**Table of mean nearest-neighbour distance and lattice parameter b for crystals of space group Pm that contain silicon**

We ran LDA calculations in GPAW on 8 crystals of space group Pm that contain silicon, and the table shows the resulting mean nearest-neighbour distance and lattice parameter b.

| crystal | mean nearest-neighbour distance (Å) | b (Å) |
|---|---|---|
| ZnGa6SiN8 | 1.888 | 3.15 |
| Ni4SiGe3 | 2.284 | 3.38 |
| Zr2HfWSi4 | 2.524 | 3.74 |
| Si5Sn3 | 2.416 | 4.10 |
| TaSiC2 | 1.921 | 3.18 |
| SiGe5N8 | 1.801 | 3.04 |
| TiTaSiGe | 2.507 | 3.70 |
| Zr2TiWSi4 | 2.501 | 3.70 |

Si5Sn3 shows the largest lattice parameter b in this set, 4.10 Å, and SiGe5N8 the smallest, 3.04 Å. Crystals with a larger lattice parameter b mostly have a larger mean nearest-neighbour distance as well, although the trend is not strict. Si5Sn3 and TiTaSiGe break the pattern: Si5Sn3 has the larger lattice parameter b of the two (4.10 Å versus 3.70 Å), and still its mean nearest-neighbour distance (2.416 Å) is smaller than that of TiTaSiGe (2.507 Å).